## Crystals of space group P3_221: density and mean nearest-neighbour distance

Calculation setup: PET-OMAD-S, code UPET. The table gives density and mean nearest-neighbour distance for 10 crystals of space group P3_221. Mean atomic mass comes from the formula alone, not from the calculations.

```
crystal	mean atomic mass (u)	density (g/cm³)	mean nearest-neighbour distance (Å)
Te	127.6	6.655	2.9437
HgTe	164.1	9.123	2.7410
Se	79.0	5.474	2.4402
SiSe2	62.0	4.168	2.2994
SiS2	30.7	2.433	2.1439
S	32.1	2.268	2.0759
SnO2	50.2	5.062	1.9547
TiO2	26.6	2.256	1.8050
GeO2	34.9	4.257	1.7524
SiO2	20.0	2.580	1.6212
```

Of all entries, Te has the largest mean nearest-neighbour distance, at 2.9437 Å. SiO2 has the smallest, at 1.6212 Å. Sorting by mean atomic mass roughly sorts by mean nearest-neighbour distance as well, with a higher mean atomic mass usually meaning a larger mean nearest-neighbour distance. The tendency breaks for SnO2 and SiS2. Although the mean atomic mass of SnO2 (50.2 u) is higher than that of SiS2 (30.7 u), the mean nearest-neighbour distance of SnO2 (1.9547 Å) is smaller than that of SiS2 (2.1439 Å). For SiO2 1.6212 Å, SiS2 2.1439 Å, SiSe2 2.2994 Å, where one element moves down its group, each step gives a larger value of mean nearest-neighbour distance.